Listed below are 6 point defects in crystals that contain boron with their change in volume per atom, density of states near the Fermi level and distance to the site's neighbours, as obtained from PBE calculations in GPAW.

| crystal | crystal structure | defect | change in volume (%) | DOS within 0.4 eV of the Fermi level (states/eV per atom) | mean distance to neighbours (Å) |
|---|---|---|---|---|---|
| TiB | Pnma | 25% Hf | 6.04 | 0.548 | 2.48 |
| AlInB2P4 | R3m | Ge-doped, cell of 32 atoms | 3.74 | 0.105 | 2.43 |
| ZrTaB2 | R-3m | 12.5% Cl | 3.35 | 0.318 | 2.51 |
| Be2B | antifluorite | Al-doped, cell of 48 atoms | 1.97 | 0.257 | 2.08 |
| LaAl2Ru2B | P4/mmm | Cu-doped, cell of 24 atoms | −0.12 | 0.479 | 2.10 |
| YB2 | P6/mmm | 6.25% C | −1.65 | 0.310 | 1.86 |

YB2 with 6.25% C has the smallest change in volume per atom in the table, at −1.65 %. The largest change in volume per atom, 6.04 %, is found for TiB with 25% Hf. Where the change in volume per atom is larger, the distance to the site's neighbours is mostly larger as well. An exception is TiB with 25% Hf: its change in volume per atom is larger than that of ZrTaB2 with 12.5% Cl (6.04 % against 3.35 %), but its distance to the site's neighbours is smaller (2.48 Å against 2.51 Å).